For each of 7 films that contain nickel, the density of states near the Fermi level, maximum atomic spin moment and work function were calculated using PBE as implemented in SIESTA, and the results are collected in the following table. All calculations used structures that had been relaxed beforehand with LDA.

| crystal | crystal structure | film | DOS within 0.2 eV of the Fermi level (states/eV per atom) | max. spin moment of an atom (μB) | work function (eV) |
|---|---|---|---|---|---|
| CoNi2CuPt2(001) | – | 12 Å, Co at the surface | 1.2 | 1.8 | 5.174 |
| CdNiO2(11-20) | P3m1 | 4.9 Å | 0.4 | 1.6 | 4.122 |
| FeCoNiPt(110) | P4mm | 7.3 Å | 1.0 | 3.1 | 4.649 |
| MnNiP(010) | Pnma | 5.2 Å | 0.7 | 2.8 | 4.376 |
| Fe2CoNi(110) | P4/mmm | 6.8 Å | 1.1 | 2.8 | 4.342 |
| Fe3NiB2(110) | Fmm2 | 5.3 Å | 0.7 | 2.7 | 4.267 |
| Ni2CuPt2Ir(001) | – | 12 Å, Ir at the surface | 1.4 | 0.5 | 5.370 |

The data do not reveal any clear connection between the density of states near the Fermi level and the maximum atomic spin moment. A mean maximum atomic spin moment of 2.9 μB is found for the 3 crystals that contain iron, and a mean of 1.7 μB for all others. FeCoNiPt(110) shows the largest maximum atomic spin moment of all entries, 3.1 μB. At the other end of the range lies Ni2CuPt2Ir(001), with 0.5 μB.